### Sheets that contain selenium: band gap and interlayer binding energy from calculation

The table below lists the band gap and interlayer binding energy of 8 sheets that contain selenium, all calculated with r2SCAN+rVV10 in VASP.

| crystal | form | band gap (eV) | binding energy of the two layers (J/m²) |
|---|---|---|---|
| InSe | turned 180°, Se over Se | 1.67 | 0.1330 |
| BiSbTe2Se | parallel, Te over Te | 0.78 | 0.1729 |
| Ge2BiSbSe5 | parallel, Se over Se | 0.69 | 0.1815 |
| GeSb2Se4 | parallel, Se over Se | 0.00 | 0.1872 |
| ZrSeS | turned 180°, S over Zr | 0.95 | 0.2572 |
| PtSe2 | parallel, Se over Pt | 0.97 | 0.2932 |
| PtSeS | turned 180°, Se over Se | 1.00 | 0.3261 |
| TaSe2 | turned 180°, Se over a hollow | 0.00 | 0.3432 |

Comparing the interlayer binding energy with the band gap across the table reveals no systematic trend.